This table lists minimum optical phonon frequency, elastic constant C12 and formation energy for 16 crystals that contain germanium, all calculated with SevenNet-0 in SevenNet 0.13.0.

\begin{tabular}{lrrr}
\hline
crystal & min. optical phonon at Γ (cm⁻¹) & C12 (GPa) & formation energy (eV/atom) \\
\hline
Co4NiGe (P-6m2) & -76 & 177.71 & -0.013 \\
Si5Ge2Pb (R3m) & 30 & 40.45 & 0.189 \\
GeSn4C3 (P-43m) & 85 & 85.11 & 0.786 \\
Ti2SiGeO8 (I-4) & 103 & 212.33 & -2.503 \\
Ge3Te2Se (I4/mmm) & -114 & 64.17 & -0.133 \\
TiSi3Ge4 (P-43m) & 51 & 70.90 & 0.155 \\
CdGeSe2 (P4/mmm) & -130 & 50.71 & -0.354 \\
MgFeGe (P-62m) & 101 & 52.36 & -0.218 \\
Hf3Co3Si2Ge (P-62m) & 89 & 128.25 & -0.763 \\
Mg4HfGeO8 (P3m1) & 25 & 76.30 & -2.571 \\
Cu2GeSnO6 (R3) & 69 & 150.38 & -1.123 \\
Ru8SiGe3 (P-6m2) & -69 & 305.34 & -0.152 \\
Si7GeC8 (P3m1) & 82 & 142.67 & -0.188 \\
GeSn2N4 (R3m) & 85 & 108.13 & 0.141 \\
Co4GeAs (P-6m2) & -65 & 344.52 & -0.102 \\
Nb2GeO6 (P-3m1) & -211 & 112.93 & -2.071 \\
\hline
\end{tabular}

There's no obvious trend connecting elastic constant C12 with formation energy in these data. Averaged over the 3 crystals that contain cobalt, elastic constant C12 comes to 216.83 GPa. For all the others it's 113.21 GPa. So the negative numbers in the table aren't real negative frequencies. They mark imaginary ones, which means this form of the structure isn't stable. One caveat: whether all of these crystals can be made is not something this kind of calculation shows, and some exist only on paper.